The table lists substitution energy, change in volume per atom and distance to the site's neighbours for 13 point defects in crystals that contain indium. All values were calculated with PBEsol in the unnamed code.

```json
[
  {"crystal": "KInP2S7", "crystal structure": "C2", "defect": "Ge-doped, cell of 33 atoms", "substitution energy (eV)": 0.9, "change in volume (%)": 0.791, "mean distance to neighbours (Å)": 2.2286},
  {"crystal": "La2ScInO6", "crystal structure": "P2_1/c", "defect": "Pb-doped, cell of 40 atoms", "substitution energy (eV)": 2.9, "change in volume (%)": 1.970, "mean distance to neighbours (Å)": 2.2821},
  {"crystal": "Ga2In2AsN3", "crystal structure": "R3m", "defect": "Pb-doped, cell of 32 atoms", "substitution energy (eV)": 2.0, "change in volume (%)": 1.510, "mean distance to neighbours (Å)": 2.2863},
  {"crystal": "InAgS2", "crystal structure": "I-42d", "defect": "Zn-doped, cell of 32 atoms", "substitution energy (eV)": 0.5, "change in volume (%)": -1.990, "mean distance to neighbours (Å)": 2.3272},
  {"crystal": "GaIn2AsP2", "crystal structure": "Cm", "defect": "Hg-doped, cell of 36 atoms", "substitution energy (eV)": 1.2, "change in volume (%)": -0.299, "mean distance to neighbours (Å)": 2.5411},
  {"crystal": "Ga5InBAs7", "crystal structure": "R3m", "defect": "Sn-doped, cell of 56 atoms", "substitution energy (eV)": 0.4, "change in volume (%)": 0.395, "mean distance to neighbours (Å)": 2.5921},
  {"crystal": "InSb", "crystal structure": "zinc blende", "defect": "Au-doped, cell of 32 atoms", "substitution energy (eV)": 1.0, "change in volume (%)": -1.350, "mean distance to neighbours (Å)": 2.6565},
  {"crystal": "GaInSb2", "crystal structure": "R3m", "defect": "Ge-doped, cell of 32 atoms", "substitution energy (eV)": 0.7, "change in volume (%)": -0.468, "mean distance to neighbours (Å)": 2.7061},
  {"crystal": "In3Ni2", "crystal structure": "P-3m1", "defect": "Pt-doped, cell of 30 atoms", "substitution energy (eV)": -0.6, "change in volume (%)": 1.382, "mean distance to neighbours (Å)": 2.8029},
  {"crystal": "AlInIr6", "crystal structure": "P4/mmm", "defect": "Au-doped, cell of 32 atoms", "substitution energy (eV)": 0.0, "change in volume (%)": 0.586, "mean distance to neighbours (Å)": 2.8154},
  {"crystal": "LiInSe2", "crystal structure": "I4_1/amd", "defect": "Te-doped, cell of 32 atoms", "substitution energy (eV)": 0.7, "change in volume (%)": 1.682, "mean distance to neighbours (Å)": 2.8999},
  {"crystal": "InP", "crystal structure": "rock salt", "defect": "Te-doped, cell of 54 atoms", "substitution energy (eV)": -0.2, "change in volume (%)": 1.407, "mean distance to neighbours (Å)": 2.9227},
  {"crystal": "In", "crystal structure": "I4/mmm", "defect": "Hg-doped, cell of 32 atoms", "substitution energy (eV)": 0.0, "change in volume (%)": -0.306, "mean distance to neighbours (Å)": 3.2852}
]
```

Pb-doped La2ScInO6 has the highest substitution energy in the table, at 2.9 eV. Pt-doped In3Ni2 has the lowest, at -0.6 eV. Sorting by the distance to the site's neighbours roughly sorts the crystals by the substitution energy in reverse. One exception involves Au-doped InSb and Zn-doped InAgS2. Of the two, Au-doped InSb has the larger distance to the site's neighbours, 2.6565 Å to 2.3272 Å. Its substitution energy, at 1.0 eV, is higher than the 0.5 eV of Zn-doped InAgS2. Each defect is neutral. Its energy is given for atoms exchanged with the pure elements.